**Calculated Debye temperature and shear modulus of crystals that contain boron**

Given below are Debye temperature and shear modulus of 17 crystals that contain boron, as calculated with PET-OMat-S using UPET 0.3.1. Calculations like these leave open whether all of the crystals can be made. Some of them are only known on paper.

```
crystal       structure  elastic Debye temperature (K)  shear modulus (GPa)
CrFeB8             C2/m                         1178.6               214.10
MnFeB8             C2/m                         1176.0               217.13
ZrNbB4             Immm                          892.8               218.76
BaB6              Pm-3m                          790.7               126.03
MnCoB2             Amm2                          712.9               129.96
MnCoNi2B4            Pm                          698.2               125.93
InB4P5               Cm                          688.8                95.07
AlMo2B2            Cmmm                          675.0               149.36
LaLuB4C4           P4/m                          623.0               108.83
GaBP2              P3m1                          585.0                74.24
TaNb2B2          P4/mbm                          574.0               166.99
Al3BAsP3           Pmm2                          525.6                50.94
Ga3BP4            P-43m                          485.7                58.78
B8Bi3SbAs4        I-4m2                          435.2                80.57
Al3GaB2As6           Cm                          412.3                49.35
Al3BSbP3           P3m1                          406.5                34.85
Al2InB3Sb5As         P1                          303.6                35.82
```

A tendency is seen: as the shear modulus rises, the Debye temperature mostly rises with it. The trend is not followed by TaNb2B2 and MnCoNi2B4. The shear modulus of TaNb2B2 is higher (166.99 GPa, against 125.93 GPa for MnCoNi2B4), while the Debye temperature of TaNb2B2, at 574.0 K, is lower than the 698.2 K of MnCoNi2B4. The Debye temperature ranges from 303.6 K for Al2InB3Sb5As to 1178.6 K for CrFeB8. The mean Debye temperature is 381.8 K for the 3 crystals that contain antimony and 715.6 K for all others.